# Density, mean nearest-neighbour distance and formation energy of crystals that contain titanium

This table contains 11 crystals that contain titanium. Their density, mean nearest-neighbour distance and formation energy were computed with r2SCAN+rVV10 in VASP.

| crystal | structure | density (g/cm³) | mean nearest-neighbour distance (Å) | formation energy (eV/atom) |
|---|---|---|---|---|
| Ti2Se2C | I4/mmm | 4.52 | 2.2898 | -0.831 |
| Ti3C2 | R-3m | 4.63 | 2.1038 | -0.903 |
| Ti3AlC2 | P6_3/mmc | 4.27 | 2.2288 | -0.929 |
| MgTiGe2O5 | P3m1 | 3.92 | 1.9581 | -1.999 |
| TiWO5 | I4mm | 4.26 | 1.8472 | -2.569 |
| TiPt3Si4 | Pm | 10.17 | 2.4435 | -0.637 |
| TiBiO3 | cubic perovskite | 8.34 | 2.1274 | -2.237 |
| TiPt3 | Cu3Au type | 17.52 | 2.7685 | -0.922 |
| Ti2CO2 | I-4m2 | 3.74 | 1.8825 | -2.010 |
| HfTiGe | P4/nmm | 9.12 | 2.6498 | -0.445 |
| Ti3Pt3Si2Ge | P-62m | 10.48 | 2.4983 | -0.969 |

A general tendency is observed for the mean nearest-neighbour distance and the formation energy to rise together. An exception is formed by TiPt3 and TiPt3Si4: TiPt3 has the larger mean nearest-neighbour distance (2.7685 Å against 2.4435 Å), yet its formation energy is lower (-0.922 eV/atom against -0.637 eV/atom).

The 4 crystals that contain oxygen have a mean formation energy of -2.204 eV/atom, against -0.805 eV/atom for the remaining ones. With -0.445 eV/atom, the formation energy of HfTiGe is the highest in the table. That of TiWO5, -2.569 eV/atom, is the lowest. Ti3C2 and TiBiO3 are nearly alike in mean nearest-neighbour distance (2.1038 Å and 2.1274 Å) yet differ clearly in formation energy (-0.903 eV/atom and -2.237 eV/atom).